**Computed formation energy and volume per atom across crystals that contain palladium**

The table below lists formation energy and volume per atom for 8 crystals that contain palladium, all calculated at the WC level with SIESTA 5.4.2.

\begin{tabular}{lrrr}
\hline
crystal & structure & formation energy (eV/atom) & volume per atom (Å³) \\
\hline
Ni3Pd & Cu3Au type & 0.04 & 11.57 \\
Pd3Pt & Cu3Au type & -0.02 & 14.72 \\
CuAgPdSb & F-43m & -0.03 & 16.68 \\
Ag3Pd & Cu3Au type & -0.05 & 16.25 \\
Ta2AuPd & Pmmm & -0.19 & 16.42 \\
AuPdSn8 & C222 & -0.20 & 24.70 \\
Pd5RuGe3 & Amm2 & -0.41 & 14.96 \\
Cs4NiPdAs4 & C2/m & -0.56 & 31.75 \\
\hline
\end{tabular}

Ranked by volume per atom, Cs4NiPdAs4 stands at the top with 31.75 Å³ and Ni3Pd at the bottom with 11.57 Å³. Where the formation energy is higher, the volume per atom is usually smaller. Against this trend, CuAgPdSb has a higher formation energy than Pd5RuGe3 (-0.03 eV/atom and -0.41 eV/atom), but its volume per atom of 16.68 Å³ is larger than the 14.96 Å³ of Pd5RuGe3.